**Elastic constant C11, Young's modulus and volume per atom for crystals that contain selenium, as calculated**

The table below lists the elastic constant C11, Young's modulus and volume per atom of 8 crystals that contain selenium, all calculated with r2SCAN+D3(BJ)-ATM in the unnamed plane-wave code.

\begin{tabular}{lrrrr}
\hline
crystal & structure & C11 (GPa) & Young's modulus (GPa) & volume per atom (Å³) \\
\hline
GeSeS & P3m1 & 148.87 & 58 & 21.5 \\
MgZnSeS & P3m1 & 99.26 & 62 & 22.5 \\
SnSeS & P3m1 & 120.75 & 50 & 24.9 \\
MgCdSeS & P3m1 & 79.80 & 46 & 25.4 \\
Ga3InTeSe3 & P3m1 & 85.22 & 41 & 27.4 \\
In2SeS & P3m1 & 74.84 & 39 & 28.2 \\
In4TeSeS2 & P3m1 & 70.18 & 38 & 29.6 \\
InSe & R3m & 70.19 & 37 & 29.8 \\
\hline
\end{tabular}

The volume per atom is largest for InSe, at 29.8 Å³, and smallest for GeSeS, at 21.5 Å³. On the whole, the Young's modulus is lower where the volume per atom is larger, although this is a tendency and not a strict rule. One exception: MgZnSeS has a larger volume per atom than GeSeS (22.5 Å³ against 21.5 Å³), while its Young's modulus is higher (62 GPa against 58 GPa). The 4 crystals that contain indium have a mean volume per atom of 28.8 Å³, the others one of 23.6 Å³. Keep in mind that such calculations cannot show whether every one of these crystals can be made, and some are known only on paper.